Crystals of space group P-3m1: band gaps

This table holds calculated band gaps for 8 crystals of space group P-3m1. The method is WC, and the program is FLEUR. The geometries come from an earlier relaxation with PBE, not from the method used for the values. The column with the mean atomic mass needs no calculation. The formula fixes it.

```
crystal   mean atomic mass (u)  band gap (eV)
NiPdBi2                  145.8            0.0
Sc2AlRu3                  70.0            0.0
TaRu3N4                   67.5            0.0
NiPd5Te6                 113.0            0.0
Sc2InN3                   41.1            1.0
Sc2O3                     27.6            3.4
La2O3                     65.2            3.8
Y2O3                      45.2            4.1
```

The band gap does not change monotonically down the group: Sc2O3 3.4 eV, Y2O3 4.1 eV, La2O3 3.8 eV. Crystals with a higher mean atomic mass mostly have a smaller band gap. La2O3 and Sc2InN3 go against this. La2O3 has the higher mean atomic mass, 65.2 u to 41.1 u, while its band gap of 3.8 eV is larger than the 1.0 eV of Sc2InN3. Mean band gap: 3.8 eV for the 3 crystals that contain oxygen, 0.2 eV for all others.